### Computed values for crystals that contain tellurium: longitudinal speed of sound, Poisson's ratio, Young's modulus and Debye temperature

We look at 11 crystals that contain tellurium in this table. The columns hold the longitudinal speed of sound, Poisson's ratio, Young's modulus and Debye temperature. Every value was calculated with SIESTA using optB88-vdW.

| crystal | longitudinal speed of sound (km/s) | Poisson's ratio | Young's modulus (GPa) | elastic Debye temperature (K) |
|---|---|---|---|---|
| HgTe (NiAs type) | 2.638 | 0.42 | 26 | 108.0 |
| HgTe (P3_121) | 2.692 | 0.29 | 47 | 153.2 |
| HgTe (wurtzite) | 2.769 | 0.40 | 27 | 115.5 |
| HgTe (zinc blende) | 2.913 | 0.39 | 32 | 126.3 |
| TaTe4 (P4/mcc) | 3.022 | 0.24 | 57 | 185.5 |
| CdTe (wurtzite) | 3.100 | 0.38 | 29 | 139.8 |
| CdTe (zinc blende) | 3.281 | 0.36 | 35 | 153.9 |
| HfTe2 (Pa-3) | 3.626 | 0.33 | 70 | 195.5 |
| Sc4GeTe7 (P-3m1) | 3.736 | 0.26 | 61 | 227.8 |
| ZnTe (R3m) | 3.859 | 0.32 | 57 | 214.8 |
| Mg5TeSe2S2 (I-4m2) | 4.763 | 0.35 | 42 | 257.7 |

For HfTe2 the Young's modulus is 70 GPa. No crystal in the table goes above that. For HgTe (NiAs type) it is 26 GPa, and none goes below. Now compare Young's modulus and Poisson's ratio. Crystals with a higher Young's modulus mostly have a lower Poisson's ratio. This is a tendency, not a strict rule. Not every pair follows the trend. For HfTe2 the Young's modulus is 70 GPa and the Poisson's ratio is 0.33. For TaTe4 they are 57 GPa and 0.24. So HfTe2 has the higher Young's modulus, but its Poisson's ratio is higher. In this table, 4 crystals contain mercury. Their mean Young's modulus is 33 GPa. The remaining crystals average 50 GPa.